# Calculated maximum atomic spin moment and maximum gap near the Fermi level for point defects in crystals that contain chlorine

We calculated maximum atomic spin moment and maximum gap near the Fermi level for 8 point defects in crystals that contain chlorine with LDA, using VASP, and put the results in the table below. The geometries come from an earlier relaxation with PBEsol.

| crystal | crystal structure | defect | max. spin moment of an atom (μB) | max. gap near the Fermi level (eV) |
|---|---|---|---|---|
| NaCl | rock salt | Cl vacancy, cell of 31 atoms | 0.01 | 3.866 |
| PbClF | Pmmn | Cl vacancy, −2% biaxial strain in the (100) plane, cell of 23 atoms | 0.09 | 3.006 |
| LiCl | Immm | Cd-doped, +1.5% biaxial strain in the (110) plane, cell of 54 atoms | 0.33 | 3.693 |
| Na4BrCl3 | Pm-3m | Te-doped, cell of 32 atoms | 0.40 | 2.925 |
| TiCdCl6 | – | Nb-doped, sheet, cell of 32 atoms | 0.46 | 1.907 |
| KCl | Immm | Se-doped, −1% biaxial strain in the (110) plane, cell of 32 atoms | 0.48 | 3.495 |
| K2PdCl4 | P4/mmm | Cl vacancy, +0.75% biaxial strain in the (001) plane, cell of 27 atoms | 0.57 | 1.514 |
| Cr3AlCl4O4 | – | O vacancy (next to 4 Cr), sheet, cell of 23 atoms | 2.81 | 0.395 |

Maximum gap near the Fermi level and maximum atomic spin moment mostly pull in opposite directions in this table. One exception is Se-doped KCl against Te-doped Na4BrCl3: Se-doped KCl has the larger maximum gap near the Fermi level (3.495 eV versus 2.925 eV), but its maximum atomic spin moment is larger, 0.48 μB versus 0.40 μB.